The following table reports calculated values of the formation energy, density and volume per atom for 12 crystals that contain bismuth, obtained at the SevenNet-0 level in SevenNet 0.13.0. Only the mean atomic mass is independent of the calculations, being determined by the formula alone.

| crystal | structure | formation energy (eV/atom) | mean atomic mass (u) | density (g/cm³) | volume per atom (Å³) |
|---|---|---|---|---|---|
| Al3Ga2BiAs4 | R3m | -0.3341 | 72.91 | 4.8 | 25.2 |
| GaCo4Bi | P-6m2 | 0.2268 | 85.74 | 10.4 | 13.7 |
| Bi2SeO6 | Ccce | -1.0558 | 65.88 | 7.6 | 14.4 |
| LaAl2BiO6 | I-42m | -2.7102 | 49.78 | 7.5 | 11.0 |
| Li2NbBiO6 | R32 | -1.8410 | 41.18 | 5.8 | 11.8 |
| Bi2TeSe2 | I-4m2 | -0.1410 | 140.70 | 6.3 | 37.1 |
| MgHgBi | half-Heusler | -0.0614 | 144.62 | 8.3 | 28.8 |
| Gd2GaAu2Bi | P-6m2 | -0.7275 | 164.52 | 11.5 | 23.8 |
| PbBi | CsCl type | 0.0452 | 208.09 | 10.8 | 32.0 |
| Al2InBi2As | Cm | -0.0819 | 110.28 | 5.8 | 31.5 |
| Li2TaBiO6 | R3 | -1.9701 | 49.98 | 7.2 | 11.5 |
| Li4TaNb2BiO12 | R3 | -2.2351 | 39.77 | 5.9 | 11.3 |

The data suggest that the mean atomic mass is generally higher in crystals whose volume per atom is larger. A counterexample is provided by Al2InBi2As, whose volume per atom is larger than that of Gd2GaAu2Bi (31.5 Å³ against 23.8 Å³) while its mean atomic mass is lower (110.28 u against 164.52 u). The comparison of PbBi and Al2InBi2As is instructive: their volumes per atom, 32.0 Å³ and 31.5 Å³, nearly coincide, yet their mean atomic masses of 208.09 u and 110.28 u are clearly apart.